## Computed formation energy and lattice parameter a across crystals of space group P-31m that contain tellurium

For each of 9 crystals of space group P-31m that contain tellurium, the formation energy and lattice parameter a were calculated with r2SCAN+D3(BJ), using VASP 6.6.1, and are entered in the table.

| crystal | formation energy (eV/atom) | a (Å) |
|---|---|---|
| AlPbTe3 | -0.19 | 7.40 |
| GeBiTe3 | -0.19 | 7.36 |
| SiBiTe3 | -0.22 | 7.29 |
| InGeTe3 | -0.27 | 7.14 |
| AlSnTe3 | -0.27 | 7.13 |
| ScSiTe3 | -0.81 | 7.02 |
| AlGeTe3 | -0.29 | 6.92 |
| Hf2NbTe6 | -0.79 | 6.68 |
| HfNb2Te6 | -0.64 | 6.51 |

AlPbTe3 has the largest lattice parameter a, at 7.40 Å. HfNb2Te6 has the smallest, at 6.51 Å. Most crystals with a larger lattice parameter a have a higher formation energy too, but the trend is not strict.

Against the trend, ScSiTe3 has a formation energy of -0.81 eV/atom, lower than the -0.64 eV/atom of HfNb2Te6, even though its lattice parameter a of 7.02 Å is larger than the 6.51 Å of HfNb2Te6. In the series AlGeTe3 6.92 Å, AlSnTe3 7.13 Å, AlPbTe3 7.40 Å, where a single element is exchanged down its group, each step increases the lattice parameter a.